## Work function, surface energy and density of states near the Fermi level of films with (100) faces from calculation

The table below lists the work function, surface energy and density of states near the Fermi level of 8 films with (100) faces, calculated at the PBE level with GPAW.

| crystal | crystal structure | film | work function (eV) | surface energy (J/m²) | DOS within 0.2 eV of the Fermi level (states/eV per atom) |
|---|---|---|---|---|---|
| GaSb(100) | I-4m2 | 16.6 Å | 4.226 | 0.3 | 0.44 |
| HgPtPb4(100) | I422 | 7.6 Å | 3.816 | 0.3 | 0.52 |
| YScPb(100) | I4/mmm | 6.7 Å | 3.493 | 1.2 | 1.54 |
| Si3GeC2(100) | I-4m2 | 4.9 Å | 4.954 | 1.3 | 0.34 |
| NiSi(100) | Pnma | 5.1 Å | 4.883 | 2.1 | 0.73 |
| NbVAsP(100) | Imm2 | 10.0 Å | 4.551 | 2.3 | 0.82 |
| TaMo(100) | Cmmm | 4.9 Å | 3.753 | 3.1 | 1.55 |
| WMo(100) | Cmmm | 6.3 Å | 3.988 | 3.6 | 1.26 |

The density of states near the Fermi level ranges from 0.34 states/eV per atom for Si3GeC2(100) to 1.55 states/eV per atom for TaMo(100). Across the table, the work function generally runs opposite to the density of states near the Fermi level: where the density of states near the Fermi level is higher, the work function is usually smaller.

This trend does not hold for every pair, however. Of NiSi(100) and GaSb(100), NiSi(100) has the higher density of states near the Fermi level (0.73 states/eV per atom against 0.44 states/eV per atom), yet its work function (4.883 eV) is larger than that of GaSb(100) (4.226 eV). Another case of this kind is NbVAsP(100), whose density of states near the Fermi level of 0.82 states/eV per atom exceeds the 0.52 states/eV per atom of HgPtPb4(100), yet whose work function of 4.551 eV is larger than the corresponding 3.816 eV.